# Computed Fermi velocity and density of states near the Fermi level for crystals that contain carbon

For 9 crystals that contain carbon, we calculated the Fermi velocity and density of states near the Fermi level with vdW-DF-cx, using SIESTA 5.4.2. The results are collected in the table below. All structures used here were relaxed beforehand with PBEsol. The column for the mean atomic mass is derived from the formula rather than from the calculations.

```
crystal  structure  mean Fermi velocity (×10⁵ m/s)  DOS within 0.2 eV of the Fermi level (states/eV per atom)  mean atomic mass (u)
TiNbCN        P3m1                             2.5                                                       0.72                    42
VMoC2         R-3m                             5.3                                                       0.54                    43
NbCrSiC        R3m                             2.6                                                       0.91                    46
NbSiGeC       P3m1                             5.9                                                       0.34                    51
LaC2        I4/mmm                             7.7                                                       0.32                    54
HfTiCN         R3m                             6.8                                                       0.29                    63
HfTiC          R3m                             3.3                                                       0.57                    79
ZrHfC          R3m                             4.0                                                       0.49                    94
HfTaC2        R-3m                             7.5                                                       0.28                    96
```

Of all entries, LaC2 shows the highest Fermi velocity and TiNbCN the lowest, at 7.7 ×10⁵ m/s and 2.5 ×10⁵ m/s respectively. The Fermi velocity and the density of states near the Fermi level broadly move in opposite directions: a higher Fermi velocity usually goes with a lower density of states near the Fermi level. VMoC2 runs against this trend. Its Fermi velocity is higher than that of ZrHfC (5.3 ×10⁵ m/s against 4.0 ×10⁵ m/s), yet its density of states near the Fermi level is higher (0.54 states/eV per atom against 0.49 states/eV per atom). A mean Fermi velocity of 3.7 ×10⁵ m/s is found for the 3 crystals that contain niobium, compared with 5.8 ×10⁵ m/s for the rest.